### Crystals of three elements and their computed Fermi velocity, density, mean nearest-neighbour distance and net spin moment per atom

This table covers 7 crystals of three elements. The columns give Fermi velocity, density, mean nearest-neighbour distance and net spin moment per atom, calculated with LDA using Quantum ESPRESSO.

<table>
<tr><th>crystal</th><th>structure</th><th>mean Fermi velocity (×10⁵ m/s)</th><th>density (g/cm³)</th><th>mean nearest-neighbour distance (Å)</th><th>net moment per atom (μB)</th></tr>
<tr><td>FeCo2Si</td><td>Heusler</td><td>2.34</td><td>8.1</td><td>2.3762</td><td>1.25</td></tr>
<tr><td>MnCo2Si</td><td>Heusler</td><td>4.60</td><td>8.0</td><td>2.3839</td><td>1.25</td></tr>
<tr><td>VAlCo2</td><td>Heusler</td><td>1.93</td><td>7.3</td><td>2.4338</td><td>0.42</td></tr>
<tr><td>Cr2TeSe</td><td>P4mm</td><td>2.10</td><td>6.8</td><td>2.4368</td><td>0.12</td></tr>
<tr><td>Fe2NiPt</td><td>Pmmm</td><td>3.75</td><td>12.9</td><td>2.4471</td><td>1.56</td></tr>
<tr><td>TiMnCo2</td><td>Heusler</td><td>2.93</td><td>8.0</td><td>2.4592</td><td>1.20</td></tr>
<tr><td>La2ScV</td><td>Pmm2</td><td>2.13</td><td>6.4</td><td>3.0942</td><td>0.51</td></tr>
</table>

- On the whole, the density follows the net spin moment per atom upward.
- La2ScV and VAlCo2 go against the tendency. The net spin moment per atom is larger for La2ScV, at 0.51 μB against 0.42 μB. Its density is still lower, at 6.4 g/cm³ against 7.3 g/cm³.
- The largest net spin moment per atom belongs to Fe2NiPt. The smallest belongs to Cr2TeSe.